The table lists the estimated Vickers hardness and mean nearest-neighbour distance of 15 crystals of two elements, calculated with PET-MAD-S 1.6 in UPET 0.3.1.

| crystal | estimated Vickers hardness (GPa) | mean nearest-neighbour distance (Å) |
|---|---|---|
| SiGe5 (P-3m1) | 6.0 | 2.4288 |
| SiC (zinc blende) | 26.0 | 1.8872 |
| AlP (zinc blende) | 7.2 | 2.3711 |
| Ge7C (Amm2) | 6.3 | 2.2393 |
| BN (zinc blende) | 55.8 | 1.5610 |
| GeSn (zinc blende) | 3.1 | 2.6631 |
| AlSb (zinc blende) | 4.0 | 2.6776 |
| Si7Ge (I-42m) | 8.2 | 2.3617 |
| InAs (zinc blende) | 3.5 | 2.6426 |
| SiGe (P-3m1) | 7.5 | 2.3950 |
| SiGe7 (P-43m) | 6.0 | 2.4297 |
| Si5Sn (P3m1) | 6.7 | 2.3896 |
| SiSn7 (P-43m) | 3.0 | 2.7223 |
| SiGe5 (P2_1) | 6.8 | 2.4527 |
| SiSn (P-3m1) | 3.9 | 2.5528 |

The estimated Vickers hardness spans from 3.0 GPa for SiSn7 to 55.8 GPa for BN. In most cases, the estimated Vickers hardness is lower where the mean nearest-neighbour distance is larger. The trend does not hold for SiGe and Ge7C. Although the mean nearest-neighbour distance of SiGe is larger (2.3950 Å versus 2.2393 Å), its estimated Vickers hardness, 7.5 GPa, is higher than that of Ge7C, 6.3 GPa.